**Crystals that contain tellurium: basal-plane product of resistivity and mean free path and density**

The basal-plane product of resistivity and mean free path and density given here for 11 crystals that contain tellurium are calculated values, obtained with PBE+D3(BJ) in VASP.

```
crystal            basal-plane product of resistivity and mean free path (×10⁻¹⁶ Ω m²)  density (g/cm³)
RhTe2 (CdI2 type)                                                                 10.3            8.530
Pd2Te2SeS (P3m1)                                                                  12.2            7.778
NbTe2 (CdI2 type)                                                                 12.7            7.704
PdTeS (P3m1)                                                                      13.4            7.451
V2TeSe3 (P3m1)                                                                    15.1            6.462
HfMoTeS3 (P3m1)                                                                   18.0            6.773
TaWTeSe3 (P3m1)                                                                   20.0            9.312
ReMoTe2S2 (P3m1)                                                                  21.0            8.317
TaMoTe2Se2 (P3m1)                                                                 22.6            8.384
GaSbTe3 (R3m)                                                                     29.9            6.672
HfTeS (P3m1)                                                                      39.5            7.451
```

The basal-plane product of resistivity and mean free path ranges from 10.3 ×10⁻¹⁶ Ω m² for RhTe2 to 39.5 ×10⁻¹⁶ Ω m² for HfTeS. In the present data, the density and the basal-plane product of resistivity and mean free path are not related in any evident way. HfMoTeS3 and GaSbTe3 are nearly alike in density (6.773 g/cm³ and 6.672 g/cm³) yet differ clearly in basal-plane product of resistivity and mean free path (18.0 ×10⁻¹⁶ Ω m² and 29.9 ×10⁻¹⁶ Ω m²).